**Selected crystals that contain strontium and their calculated band gaps**

Calculations with LMBJ in VASP provided the band gaps of the 8 crystals that contain strontium collected in the following table. The crystal structures used in these calculations had previously been relaxed with r2SCAN. The mean atomic mass requires no calculation of the crystal, since it is fixed by the chemical formula.

| crystal | structure | band gap (eV) | mean atomic mass (u) |
|---|---|---|---|
| SrMg2O3 | Immm | 5.57 | 30.7 |
| SrCa2O3 | Immm | 4.89 | 36.0 |
| SrZn2O3 | Immm | 3.17 | 44.4 |
| SrMgTi2O6 | Fm-3m | 3.04 | 30.4 |
| SrTiO3 | cubic perovskite | 2.95 | 36.7 |
| SrCd2O3 | Immm | 1.76 | 60.1 |
| BaSrZnP2 | Cmc2_1 | 1.29 | 70.5 |
| BaSrHgP2 | Cmc2_1 | 1.02 | 97.5 |

The values of the band gap span the interval between 1.02 eV, found for BaSrHgP2, and 5.57 eV, found for SrMg2O3. In general, the band gap tends to be smaller where the mean atomic mass is higher. A counterexample is provided by SrCa2O3 and SrMgTi2O6. With a mean atomic mass of 36.0 u, SrCa2O3 exceeds the 30.4 u of SrMgTi2O6 in this respect, yet its band gap is larger: 4.89 eV, as opposed to 3.04 eV for SrMgTi2O6. SrMg2O3 and SrMgTi2O6 have nearly the same mean atomic mass, 30.7 u and 30.4 u, yet their band gaps differ clearly, at 5.57 eV and 3.04 eV.